# Calculated maximum atomic spin moment and density of states near the Fermi level of crystals of two elements

Listed are 8 crystals of two elements together with their maximum atomic spin moment and density of states near the Fermi level. The values were calculated in SIESTA with PBE.

| crystal | max. spin moment of an atom (μB) | DOS within 0.2 eV of the Fermi level (states/eV per atom) |
|---|---|---|
| MnSb (NiAs type) | 3.45 | 0.57 |
| CrAs (Pnma) | 2.72 | 0.41 |
| FeCo2 (CdI2 type) | 2.55 | 0.96 |
| Mn3Sn (P6_3/mmc) | 1.80 | 0.89 |
| Co2Cu (I4/mcm) | 1.71 | 1.14 |
| Co3Ir (P6_3/mmc) | 1.54 | 1.22 |
| NiO (P4_2/mnm) | 1.50 | 0.87 |
| Ni7Au (P4/mmm) | 0.69 | 1.75 |

The density of states near the Fermi level and the maximum atomic spin moment tend to move in opposite directions: where the density of states near the Fermi level is higher, the maximum atomic spin moment is mostly smaller. The tendency does not hold for FeCo2 and NiO. With a density of states near the Fermi level of 0.96 states/eV per atom, FeCo2 exceeds NiO (0.87 states/eV per atom) in this respect, but its maximum atomic spin moment of 2.55 μB is larger than that of NiO, which is 1.50 μB.